**Point defects in crystals that contain titanium, with calculated maximum shift of a host atom and outward shift of the neighbours**

VASP was used to calculate the maximum shift of a host atom and outward shift of the neighbours of 9 point defects in crystals that contain titanium with r2SCAN+D3(BJ), and the results were entered in the table.

```json
[
  {"crystal": "TiTa2MoS8", "crystal structure": "Pmm2", "defect": "Mo-on-Ta antisite (site 2 of 2), cell of 24 atoms", "max. shift of a host atom (Å)": 0.05, "mean outward shift of neighbours (Å)": -0.03},
  {"crystal": "TiMoSe2S2", "crystal structure": "P3m1", "defect": "Se vacancy (next to 3 Mo), cell of 23 atoms", "max. shift of a host atom (Å)": 0.04, "mean outward shift of neighbours (Å)": -0.03},
  {"crystal": "HfTiSe4", "crystal structure": "P-3m1", "defect": "Se vacancy (next to 3 Ti), cell of 23 atoms", "max. shift of a host atom (Å)": 0.32, "mean outward shift of neighbours (Å)": 0.30},
  {"crystal": "TiMoTe2Se2", "crystal structure": "P3m1", "defect": "Te-on-Ti antisite, cell of 24 atoms", "max. shift of a host atom (Å)": 0.35, "mean outward shift of neighbours (Å)": 0.24},
  {"crystal": "TiTe2", "crystal structure": "CdI2 type", "defect": "Ti vacancy, cell of 26 atoms", "max. shift of a host atom (Å)": 0.09, "mean outward shift of neighbours (Å)": -0.03},
  {"crystal": "ZrTi2S6", "crystal structure": "P-3m1", "defect": "Zr-on-Ti antisite, cell of 36 atoms", "max. shift of a host atom (Å)": 0.09, "mean outward shift of neighbours (Å)": 0.09},
  {"crystal": "ZrTiSeS3", "crystal structure": "P3m1", "defect": "Se vacancy, cell of 23 atoms", "max. shift of a host atom (Å)": 0.27, "mean outward shift of neighbours (Å)": 0.24},
  {"crystal": "TiSn2Se6", "crystal structure": "C2/m", "defect": "Se vacancy (next to 3 Sn), cell of 26 atoms", "max. shift of a host atom (Å)": 0.35, "mean outward shift of neighbours (Å)": 0.26},
  {"crystal": "TiWMoS6", "crystal structure": "P3m1", "defect": "Mo-on-Ti antisite, cell of 36 atoms", "max. shift of a host atom (Å)": 0.02, "mean outward shift of neighbours (Å)": -0.01}
]
```

Taken separately, the 5 crystals that contain selenium averaged 0.27 Å in maximum shift of a host atom, while the others averaged 0.06 Å. The crystals with the larger maximum shift of a host atom generally also had the larger outward shift of the neighbours. The tendency did not hold for the Mo-on-Ta antisite in TiTa2MoS8 and the Mo-on-Ti antisite in TiWMoS6. With a larger maximum shift of a host atom (0.05 Å against 0.02 Å), the Mo-on-Ta antisite in TiTa2MoS8 nevertheless had the smaller outward shift of the neighbours of the two (−0.03 Å against −0.01 Å).